Below you will find 9 films with (11-20) faces, each with its ionisation energy and electron affinity. These numbers were calculated, not measured: the method is LDA, and the program is VASP. Before these calculations, the crystal structures had been relaxed with a different method, PBEsol.

| crystal | crystal structure | film | ionisation energy (eV) | electron affinity (eV) |
|---|---|---|---|---|
| SiGe2Sn(11-20) | R3m | 4.1 Å, H-capped | 5.09 | 3.32 |
| GaAlN2(11-20) | P3m1 | 7.9 Å | 6.01 | 3.89 |
| Li4NCl(11-20) | R-3m | 7.2 Å | 3.73 | 2.29 |
| GeSnSeS(11-20) | R3m | 6.0 Å | 4.66 | 4.29 |
| Rb2K3Bi5S10(11-20) | – | 10 Å, Rb at the surface | 4.39 | 3.24 |
| NaLi5P2(11-20) | P3m1 | 6.5 Å | 3.61 | 2.68 |
| In2CO(11-20) | P-6m2 | 3.9 Å | 5.10 | 4.88 |
| AsP(11-20) | R3m | 12.7 Å | 5.00 | 4.91 |
| SiGe(11-20) | R-3m | 7.9 Å, H-capped | 4.70 | 3.59 |

The largest electron affinity belongs to AsP(11-20) (4.91 eV), and the smallest to Li4NCl(11-20) (2.29 eV). Crystals with a larger electron affinity mostly have a higher ionisation energy as well. The trend is not followed by GeSnSeS(11-20) and SiGe2Sn(11-20). The electron affinity of GeSnSeS(11-20) is larger (4.29 eV, against 3.32 eV for SiGe2Sn(11-20)), while the ionisation energy of GeSnSeS(11-20), at 4.66 eV, is lower than the 5.09 eV of SiGe2Sn(11-20).